The table below lists the mean nearest-neighbour distance and maximum zone-centre phonon frequency without LO shift of 11 crystals that contain sulfur, calculated with r2SCAN+rVV10 in the unnamed plane-wave code.

| crystal | structure | mean nearest-neighbour distance (Å) | max. phonon at Γ, no LO shift (cm⁻¹) |
|---|---|---|---|
| H2C6S2I2O | P-1 | 1.426 | 3216 |
| PdS2 | Pbca | 2.168 | 476 |
| PdSeS | P2_1/c | 2.278 | 445 |
| BePbS2 | I4/mcm | 2.387 | 491 |
| NbReS4 | P-6m2 | 2.428 | 414 |
| NbWS4 | P-6m2 | 2.440 | 421 |
| PtSnS4 | P-3m1 | 2.478 | 363 |
| ZnS | rock salt | 2.521 | 98 |
| GaTlSeS | P-6m2 | 2.532 | 319 |
| CdPbS2 | P3m1 | 2.601 | 289 |
| HfSeS | P-3m1 | 2.605 | 324 |

Where mean nearest-neighbour distance is larger, maximum zone-centre phonon frequency without LO shift is usually lower. One exception: HfSeS has the larger mean nearest-neighbour distance (2.605 Å against 2.521 Å for ZnS), yet its maximum zone-centre phonon frequency without LO shift (324 cm⁻¹) is higher than that of ZnS (98 cm⁻¹). The largest mean nearest-neighbour distance in the table belongs to HfSeS (2.605 Å), the smallest to H2C6S2I2O (1.426 Å).